Here we report the density and formation energy for 10 crystals of two elements, all calculated with PET-MAD-S 1.6+D3(BJ) using UPET 0.3.1.

| crystal | structure | density (g/cm³) | formation energy (eV/atom) |
|---|---|---|---|
| HgSe | P3_221 | 8.7 | -0.2644 |
| InSe | Pnnm | 6.1 | -0.6479 |
| Ge3N4 | I-43d | 5.8 | -0.1879 |
| TeSe | C2 | 5.6 | -0.0205 |
| CdF2 | rutile | 5.5 | -2.4645 |
| Sb2S3 | Pnma | 4.6 | -0.3881 |
| Si3N4 | Fd-3m | 4.1 | -1.2333 |
| ZnS | P6_3/mmc | 3.7 | -0.7822 |
| Li3Sb | Fm-3m | 3.5 | -0.7663 |
| MgF2 | Imma | 1.9 | -3.6918 |

The formation energy ranges from -3.6918 eV/atom for MgF2 to -0.0205 eV/atom for TeSe. A higher density generally goes with a higher formation energy in this table. Compare CdF2 with Li3Sb: CdF2 has a higher density (5.5 g/cm³ against 3.5 g/cm³), and still its formation energy is lower (-2.4645 eV/atom against -0.7663 eV/atom). The tendency likewise fails for HgSe and TeSe. With 8.7 g/cm³, the density of HgSe is higher than the 5.6 g/cm³ of TeSe, while the formation energy of HgSe is lower, at -0.2644 eV/atom against -0.0205 eV/atom. With densities of 5.6 g/cm³ and 5.5 g/cm³, TeSe and CdF2 are almost alike in this respect. Their formation energies, -0.0205 eV/atom and -2.4645 eV/atom, are not. The 3 crystals that contain selenium have a mean formation energy of -0.3109 eV/atom. The others average -1.3592 eV/atom.